**Calculated density of states near the Fermi level, mean nearest-neighbour distance and density of crystals of space group P3m1**

The table lists the calculated density of states near the Fermi level, mean nearest-neighbour distance and density of 10 crystals of space group P3m1, obtained with PBEsol in GPAW.

```
crystal     DOS within 0.2 eV of the Fermi level (states/eV per atom)  mean nearest-neighbour distance (Å)  density (g/cm³)
Zn3SiS                                                           0.17                                2.317              4.6
GeSn2Pb                                                          0.20                                2.749              6.5
NbSi3C4                                                          0.32                                1.927              4.2
Mo2Si3C5                                                         0.34                                1.916              5.0
ZrNb3Al2C2                                                       0.39                                2.356              6.3
AlSn                                                             0.48                                2.916              5.5
RuWCN                                                            0.48                                2.096             12.9
In2NiAg                                                          0.52                                2.670              8.9
In2Ni2Pd                                                         0.54                                2.532              9.4
Zr3Nb3C4                                                         0.61                                2.199              7.1
```

Crystals with a higher density tend to have a higher density of states near the Fermi level. One exception is RuWCN, whose density (12.9 g/cm³) is higher than that of Zr3Nb3C4 (7.1 g/cm³) while its density of states near the Fermi level (0.48 states/eV per atom) is lower than that of Zr3Nb3C4 (0.61 states/eV per atom). Averaged over the 3 crystals that contain silicon, the density is 4.6 g/cm³. The remaining crystals average 8.1 g/cm³.